# Band gap and electron affinity of sheets that contain bismuth

Calculations with PBEsol+D3 in GPAW gave band gap and electron affinity for 10 sheets that contain bismuth. The results are listed below. The crystal structures were relaxed beforehand with PBE+D3(BJ), a different method.

| crystal | form | band gap (eV) | electron affinity (eV) |
|---|---|---|---|
| BiSbI6 | 3 layers | 2.13 | 3.8 |
| BiI3 | 3 layers | 2.35 | 4.0 |
| Bi2Sb4Te9 | single layer | 0.83 | 4.1 |
| Bi3SbTe6 | 2 layers | 0.52 | 4.2 |
| BiSbTe2Se | turned 180°, Te over Sb | 0.50 | 4.3 |
| BiSbTeSe2 | turned 180°, Se over Se | 0.67 | 4.8 |
| Bi2TeSe2 | 2 layers | 0.63 | 4.9 |
| BiSbS3 | single layer | 1.14 | 4.9 |
| Bi2Se3 | 3 layers | 0.38 | 5.0 |
| InBiSe3 | 2 layers | 0.50 | 5.1 |

A larger band gap mostly goes with a smaller electron affinity. BiSbS3 does not follow this. Its band gap is larger than that of Bi3SbTe6, 1.14 eV against 0.52 eV. Yet its electron affinity is larger: 4.9 eV against 4.2 eV.